Formation energy, density and volume per atom of crystals of space group P3m1

Calculations with PBEsol in VASP 6.6.1 give the formation energy, density and volume per atom for the 7 crystals of space group P3m1 in the table below. The mean atomic mass is not a result of the calculations. It follows directly from the formula of each crystal.

```
crystal    formation energy (eV/atom)  mean atomic mass (u)  density (g/cm³)  volume per atom (Å³)
ZrTa5CN5                       −1.228                 89.83           13.873                10.753
FePd                            0.054                 81.13           10.159                13.262
Pb3C5                           1.439                 85.21            9.468                14.944
NbSi2Ge2C                       0.215                 51.06            5.493                15.435
Si5Ge4Sn3                       0.106                 65.59            4.501                24.197
AlBiAsP                        −0.059                 85.46            5.234                27.117
HgCdSe2                        −0.373                117.74            6.819                28.671
```

The volume per atom is largest for HgCdSe2, at 28.671 Å³, and smallest for ZrTa5CN5, at 10.753 Å³. In most of the table, the volume per atom falls as the density rises, so that a higher density tends to come with a smaller volume per atom. One exception: HgCdSe2 has a higher density than Si5Ge4Sn3 (6.819 g/cm³ against 4.501 g/cm³), while its volume per atom is larger (28.671 Å³ against 24.197 Å³). Density is mean atomic mass over volume per atom. In HgCdSe2 the atoms occupy more room than in Si5Ge4Sn3, but they are heavier on average, 117.74 u versus 65.59 u, and that is what makes HgCdSe2 the denser crystal. Splitting the table in two, we find a mean volume per atom of 13.711 Å³ for the 3 crystals that contain carbon and of 23.312 Å³ for the rest.

Some of these crystals exist only on paper, and calculations like these do not show which of them can be made.